For 9 crystals of two elements, we calculated the elastic constant C13, Poisson's ratio and Young's modulus. The calculations used SevenNet-l3i5 and were carried out in SevenNet.

```
crystal,structure,C13 (GPa),Poisson's ratio,Young's modulus (GPa)
SnO2,P3_221,9.0,0.303,18.1
TiO2,P6_222,59.9,0.441,24.1
Ga2Ir,P4/mmm,104.8,0.411,74.9
Ru2P,P-62m,200.6,0.445,83.0
Zr5Se4,I4/m,47.5,0.299,83.0
SiC,P3m1,58.2,0.377,126.7
In2O3,R-3c,100.8,0.330,153.6
Ga2O3,R-3c,116.3,0.319,218.3
TiN,WC type,35.8,0.255,384.7
```

Ru2P has the highest elastic constant C13 in the table. The lowest belongs to SnO2. Look down the table, and a pattern appears. A higher Poisson's ratio generally goes with a higher elastic constant C13. TiO2 and Ga2O3 go against this tendency. TiO2 has the higher Poisson's ratio, 0.441 against 0.319. Yet its elastic constant C13 is lower, 59.9 GPa against 116.3 GPa.